Crystals that contain boron: mean nearest-neighbour distance and density

Below are 14 crystals that contain boron with their mean nearest-neighbour distance and density, each calculated with r2SCAN+D3(BJ) using VASP.

| crystal | mean nearest-neighbour distance (Å) | density (g/cm³) |
|---|---|---|
| AlB7N8 (Pmm2) | 1.459 | 2.330 |
| AlB2N3 (R32) | 1.524 | 2.384 |
| Al3B3PN5 (Cm) | 1.601 | 2.442 |
| AlB5AsN5 (Cm) | 1.530 | 2.540 |
| B2PN (Cm) | 1.612 | 2.882 |
| Al3B3AsN5 (Cm) | 1.606 | 2.884 |
| Al3B3SbN5 (Cm) | 1.645 | 2.895 |
| AlBPN (I2_12_12_1) | 1.804 | 3.088 |
| AlB2N3 (P-4m2) | 1.659 | 3.480 |
| B2AsN (Cm) | 1.641 | 4.321 |
| InBP2 (P-4m2) | 2.170 | 4.428 |
| Al3B5As8 (P3m1) | 2.124 | 4.546 |
| BAs (zinc blende) | 2.064 | 5.258 |
| B2SbAs (P-4m2) | 2.139 | 5.782 |

- As a rule, a larger mean nearest-neighbour distance goes with a higher density in this table.
- Compare AlBPN and B2AsN: the mean nearest-neighbour distance is 1.804 Å against 1.641 Å, the density 3.088 g/cm³ against 4.321 g/cm³, so AlBPN combines a larger mean nearest-neighbour distance with a density that is lower.
- Likewise, InBP2 has a larger mean nearest-neighbour distance than BAs (2.170 Å against 2.064 Å), while its density is lower: 4.428 g/cm³ against 5.258 g/cm³.
- The density averages 2.925 g/cm³ over the 10 crystals that contain nitrogen and 5.003 g/cm³ over all others.